### Band gap and volume per atom of crystals that contain cadmium

The table lists band gap and volume per atom for 9 crystals that contain cadmium. All values were calculated with PBEsol in GPAW 26.7.0.

```
crystal,band gap (eV),volume per atom (Å³)
V12CdHgGe2 (Fm-3),0.000,13.86
LiCdPtSn (F-43m),0.000,17.17
CdAs2 (I4_122),0.279,24.52
ZnCd4Te5 (Cm),0.738,32.54
Sc6CdB2Sb (P4/mmm),0.000,19.57
Zn3CdS4 (Pm),1.676,20.51
ZrHfCd2O6 (R3),2.550,12.73
Cd2Cu3AgSn2Se8 (C2),0.000,24.78
RbYCdN2 (P222),0.302,23.90
```

In this table the volume per atom and the band gap show no clear relation.